# Table: volume per atom, elastic constant C12 and elastic constant C44 for crystals with the Heusler structure

The following table gives the volume per atom, elastic constant C12 and elastic constant C44 of 17 crystals with the Heusler structure. Every value in it was calculated with PBEsol in the unnamed code.

```
crystal,volume per atom (Å³),C12 (GPa),C44 (GPa)
CrGaCo2,11.2,206.3,152.94
Al2RhOs,13.2,148.0,135.56
Al2FeRh,12.3,134.2,130.24
AlNiCu2,11.6,169.7,129.02
AlRu2W,14.0,267.6,126.56
MnGaNi2,11.6,179.3,125.70
AlNi2W,12.5,220.9,115.50
Al2CuIr,13.3,175.6,110.16
TiZnNi2,12.1,166.2,104.25
InFeCo2,12.7,159.7,101.60
MnNi2Sn,13.2,156.1,91.96
V2FeMo,12.6,135.9,91.23
Li2TiAl,14.5,44.8,76.32
AuPd2Sn,16.5,166.2,62.72
ErYCu2,19.9,51.2,41.08
LiSc2Co,16.0,51.2,19.92
VRuGe2,13.9,136.1,18.22
```

Where the elastic constant C44 is higher, the volume per atom is mostly smaller. I would point to AlRu2W and V2FeMo as a case that goes against this. Although AlRu2W has the higher elastic constant C44 (126.56 GPa, compared with 91.23 GPa), its volume per atom (14.0 Å³) is larger than that of V2FeMo (12.6 Å³). If we sort the table by volume per atom, CrGaCo2 comes at one end with 11.2 Å³ and ErYCu2 at the other with 19.9 Å³.